### Elastic constant C33, maximum zone-centre phonon frequency without LO shift and shear modulus for crystals that contain nitrogen

Below are the elastic constant C33, maximum zone-centre phonon frequency without LO shift and shear modulus of 6 crystals that contain nitrogen, each obtained from a GFN1-xTB calculation in tblite 0.8.0.

```
crystal,structure,C33 (GPa),"max. phonon at Γ, no LO shift (cm⁻¹)",shear modulus (GPa)
HfTi4N5,R-3m,362.5,472.6,109.0
B6PN5,P-62m,17.8,1375.9,70.7
Al4Ga2As5N,P3m1,127.5,557.7,25.7
In4As2PN,I-4,74.6,396.1,18.0
Al5P4N,R3m,137.7,516.2,35.0
B6PN5,R32,19.6,1375.1,73.9
```

Where the elastic constant C33 is higher, the maximum zone-centre phonon frequency without LO shift is usually lower. Al5P4N runs against this: its elastic constant C33 is higher than that of In4As2PN (137.7 GPa against 74.6 GPa), yet its maximum zone-centre phonon frequency without LO shift is higher (516.2 cm⁻¹ against 396.1 cm⁻¹).